This table gives calculated band gaps for 10 crystals of space group Cm. The calculations used PBE and were run in Quantum ESPRESSO 7.5. The crystal structures were relaxed beforehand with r2SCAN. Values of the mean atomic mass come from the chemical formula alone and are not outputs of the calculations. Calculations of this kind do not show whether all of these crystals can be made, and some of them exist only on paper.

```
crystal     mean atomic mass (u)  band gap (eV)
Ge2Sn3                     100.3          0.000
Mg4IBr7                     65.3          2.878
TaNb5Sb6                   114.7          0.000
Si5C3                       22.1          0.000
Sr4IBr7                     86.4          4.040
ZrHfTi2N4                   52.7          0.000
ZrSnPb2O6                   72.0          2.616
Ta4Nb2N3                   105.7          0.000
Ca4IBr7                     70.5          3.966
ZrSnPb2Se6                 109.8          0.765
```

Along Mg4IBr7 2.878 eV, Ca4IBr7 3.966 eV, Sr4IBr7 4.040 eV, where a single element is exchanged for the one below it in the periodic table, every step brings an increase in band gap. For the crystals listed, the mean atomic mass varies without any clear dependence on the band gap. Separating the 3 crystals that contain bromine from the rest gives mean band gap values of 3.628 eV and 0.483 eV respectively.